## Hydrogen interstitials: calculated defect formation energy and maximum shift of a host atom

Calculations with PBEsol in GPAW 26.7.0 were carried out for 13 hydrogen interstitials, and the resulting defect formation energy and maximum shift of a host atom are collected below.

```
crystal	crystal structure	defect	defect formation energy (eV)	max. shift of a host atom (Å)
Al2AsP	P3m1	H interstitial, cell of 49 atoms	1.82	0.632
Si3Ge5	P3m1	H interstitial, cell of 33 atoms	1.34	0.479
GaP	R-3m	H interstitial, cell of 29 atoms	1.27	0.454
Ge	diamond	H interstitial, cell of 55 atoms	1.27	0.440
Si	diamond	H interstitial, cell of 33 atoms	1.41	0.437
Ga2Au	antifluorite	H interstitial, cell of 25 atoms	0.86	0.306
Na3AuS2	R-3c	H interstitial, cell of 25 atoms	1.48	0.185
Na2Si2Se5	Cmcm	H interstitial, cell of 37 atoms	2.02	0.183
WGe2	I4/mmm	H interstitial, cell of 28 atoms	1.01	0.172
MgCu4Sn	F-43m	H interstitial, cell of 25 atoms	0.44	0.164
Au	fcc	H interstitial, cell of 28 atoms	0.61	0.094
HfTiSi2	Pmc2_1	H interstitial, cell of 33 atoms	0.02	0.059
Ti3Al	P6_3/mmc	H interstitial, cell of 25 atoms	-0.82	0.025
```

On the whole, the maximum shift of a host atom is larger where the defect formation energy is higher, although the tendency is not strict. An exception is seen for the H interstitial in Na2Si2Se5 and the H interstitial in GaP: the H interstitial in Na2Si2Se5 has the higher defect formation energy of the two (2.02 eV against 1.27 eV), yet its maximum shift of a host atom is smaller (0.183 Å against 0.454 Å). A further exception is found for the H interstitial in Na3AuS2 and the H interstitial in Ge: the H interstitial in Na3AuS2 has the higher defect formation energy (1.48 eV against 1.27 eV), yet its maximum shift of a host atom is smaller (0.185 Å against 0.440 Å).

Only neutral defects are considered. Atoms are taken to be exchanged with the pure elements.